Calculated volume per atom and lattice parameter b for crystals of space group Pm

The table below lists the volume per atom and lattice parameter b of 13 crystals of space group Pm, all of which I calculated with Tersoff in LAMMPS 22 Jul 2025.

```
crystal  volume per atom (Å³)  b (Å)
Si7C                   16.952   3.58
Si11C                  17.957   3.66
Si7Ge                  20.334   3.86
Si5Ge                  20.436   3.87
Si13Ge3                20.487   3.87
Si3Ge                  20.641   3.88
Si11Ge5                20.797   3.89
Si5Ge3                 20.954   3.90
Si9Ge7                 21.115   3.91
SiGe                   21.274   3.92
Si7Ge9                 21.438   3.93
Si3Ge5                 21.602   3.94
SiGe15                 22.451   3.99
```

Of the crystals listed, SiGe15 has the largest lattice parameter b, 3.99 Å, and Si7C the smallest, 3.58 Å. A larger lattice parameter b mostly goes with a larger volume per atom in this table.